Computed minimum direct gap, surface energy and electron affinity for films that contain selenium

This section records the minimum direct gap, surface energy and electron affinity calculated for 10 films that contain selenium. All values came from PBE calculations carried out in VASP.

| crystal | crystal structure | film | minimum direct gap (eV) | surface energy (J/m²) | electron affinity (eV) |
|---|---|---|---|---|---|
| Zn2CdSe2S(010) | Cm | 8.1 Å | 1.76 | 0.3 | 4.045 |
| Pb5SeS4(010) | C2/m | 8.6 Å | 1.45 | 0.2 | 3.307 |
| ZnBeSe2(110) | I-42d | 5.8 Å | 2.28 | 0.4 | 3.799 |
| Ge4Se5S3(100) | C2 | 5.1 Å | 0.84 | 0.3 | 4.542 |
| In2Se3(110) | Imm2 | 11.6 Å | 1.29 | 0.3 | 4.750 |
| InCuSe2(11-20) | R3m | 6.2 Å | 0.36 | 0.3 | 4.558 |
| Cd5Se2S3(11-20) | R3m | 8.5 Å | 1.53 | 0.3 | 4.362 |
| Mg4Te3Se(11-20) | P3m1 | 4.5 Å | 2.99 | 0.3 | 3.078 |
| Pb3SeS2(100) | Imm2 | 4.3 Å | 1.76 | 0.2 | 3.214 |
| Na2Se(110) | antifluorite | 19.3 Å | 2.01 | 0.3 | 2.703 |

- Of the crystals in the table, In2Se3(110) had the largest electron affinity, at 4.750 eV, and Na2Se(110) the smallest, at 2.703 eV.
- A smaller electron affinity was usually found in the crystals whose minimum direct gap was larger.
- Compared with Pb5SeS4(010), Zn2CdSe2S(010) had a larger minimum direct gap, 1.76 eV against 1.45 eV, and yet a larger electron affinity, 4.045 eV against 3.307 eV, contrary to the tendency.
- ZnBeSe2(110) and Pb3SeS2(100) formed another exception. Even though ZnBeSe2(110) showed a larger minimum direct gap than Pb3SeS2(100) (2.28 eV and 1.76 eV), the electron affinity calculated for ZnBeSe2(110), 3.799 eV, was larger than the 3.214 eV calculated for Pb3SeS2(100).